We ran r2SCAN calculations in the unnamed code for 8 crystals of space group I-4m2 that contain oxygen, and the table shows the resulting density and minimum direct gap.

| crystal | density (g/cm³) | minimum direct gap (eV) |
|---|---|---|
| LaNb2InO7 | 5.2 | 1.6 |
| LiLaNb2O7 | 5.0 | 2.3 |
| NbGaO4 | 5.2 | 2.5 |
| Li2LuInO4 | 6.7 | 3.2 |
| LaTaO4 | 6.6 | 3.5 |
| ZrHfTi2O8 | 5.6 | 4.0 |
| LuScNb2O8 | 5.5 | 4.1 |
| ThHfSi2O8 | 6.8 | 5.5 |

The minimum direct gap spans from 1.6 eV for LaNb2InO7 up to 5.5 eV for ThHfSi2O8. Crystals with a higher density tend to have a larger minimum direct gap as well, though not in every case. An example that goes the other way: the density of Li2LuInO4 (6.7 g/cm³) is higher than that of LuScNb2O8 (5.5 g/cm³), and still Li2LuInO4 has a smaller minimum direct gap, 3.2 eV compared with 4.1 eV. Grouping the rows helps here: the crystals that contain niobium, 4 in all, have a mean minimum direct gap of 2.6 eV, and the others have a mean of 4.0 eV.